## Results for crystals that contain gallium: band gap and shortest interatomic distance

The table below lists the band gap and shortest interatomic distance of 6 crystals that contain gallium, all calculated with r2SCAN in the unnamed code.

| crystal | structure | band gap (eV) | shortest distance (Å) |
|---|---|---|---|
| Ga2O3 | C2/m | 3.03 | 1.83 |
| Ga2O3 | corundum | 3.55 | 1.93 |
| GaN | wurtzite | 2.35 | 1.95 |
| GaN | zinc blende | 2.17 | 1.95 |
| GaAlAs2 | R3m | 1.35 | 2.45 |
| GaAs | rock salt | 0.00 | 2.66 |

Ga2O3 (corundum) has the largest band gap in the table, at 3.55 eV, and GaAs has the smallest band gap, at 0.00 eV. On the whole, the band gap falls as the shortest interatomic distance rises. The trend does not hold for Ga2O3 (corundum) and Ga2O3 (C2/m). Although the shortest interatomic distance of Ga2O3 (corundum) is larger (1.93 Å versus 1.83 Å), its band gap (3.55 eV) is larger than that of Ga2O3 (C2/m) (3.03 eV).